# Calculated band gap and mean nearest-neighbour distance of crystals that contain oxygen

For 10 crystals that contain oxygen, this entry gives band gap and mean nearest-neighbour distance as obtained from vdW-DF3-opt2 calculations in Quantum ESPRESSO 7.5. Only the formula is needed for the mean atomic mass, which is therefore not a result of the calculations.

| crystal | structure | band gap (eV) | mean atomic mass (u) | mean nearest-neighbour distance (Å) |
|---|---|---|---|---|
| SrCu2O2 | I4_1/amd | 1.8 | 49.3 | 1.963 |
| Cu2O | P4_32_12 | 0.0 | 47.7 | 1.867 |
| Sr4CaO5 | I4/m | 3.3 | 47.1 | 2.488 |
| Ir3RuO8 | Immm | 0.0 | 67.1 | 1.962 |
| IrRu3O8 | Immm | 0.0 | 52.0 | 1.948 |
| Cu2O | Pn-3m | 0.6 | 47.7 | 1.843 |
| ZrHfO4 | P-4m2 | 4.3 | 55.6 | 2.072 |
| ZrHfO4 | Pc | 3.9 | 55.6 | 2.064 |
| CaCu2O2 | I4_1/amd | 1.4 | 39.8 | 1.933 |
| SrTiO3 | I4/mcm | 2.0 | 36.7 | 2.096 |

Of the crystals listed, Sr4CaO5 has the largest mean nearest-neighbour distance, 2.488 Å, and Cu2O (Pn-3m) the smallest, 1.843 Å. A larger band gap goes, on the whole, with a larger mean nearest-neighbour distance. Compared with Ir3RuO8, Cu2O (Pn-3m) has a larger band gap, 0.6 eV against 0.0 eV. Even so, its mean nearest-neighbour distance of 1.843 Å is smaller than that of Ir3RuO8, 1.962 Å.